Calculated band gap and formation energy of crystals that contain caesium

We calculated the band gap and formation energy of 11 crystals that contain caesium with PBEsol in VASP 6.6.1. The results are collected in the table below. The mean atomic mass in the table is not a result of the calculations. It follows directly from the chemical formula.

```
crystal                band gap (eV)  mean atomic mass (u)  formation energy (eV/atom)
CsSb (P2_1/c)                  0.527                 127.3                       -0.47
CsCuI3 (P6_3/mmc)              0.000                 115.4                       -0.84
Cs3HoBr6 (Fm-3m)               0.785                 104.3                       -1.94
CsGe (Cmcm)                    0.000                 102.8                       -0.12
Cs3RbIBrCl2 (P4/mmm)           4.121                  95.2                       -1.86
Cs2HfCl6 (Fm-3m)               4.101                  73.0                       -2.09
Cs2InAgCl4F2 (I4/mmm)          1.147                  66.8                       -1.73
CsWSbO6 (Imma)                 2.771                  59.4                       -2.02
CsRbSnF6 (P-3m1)               5.414                  50.1                       -2.77
Cs2Al2As2O7 (Imm2)             3.569                  44.7                       -2.19
Cs2S3N2O3 (Pm)                 1.061                  43.8                       -0.57
```

When the crystals are compared by formation energy, those with a higher formation energy mostly have a smaller band gap. Compare Cs3RbIBrCl2 and CsWSbO6. Cs3RbIBrCl2 has the higher formation energy, -1.86 eV/atom against -2.02 eV/atom. Its band gap, however, is larger: 4.121 eV against 2.771 eV. With PBEsol, calculated band gaps usually come out smaller than the measured values.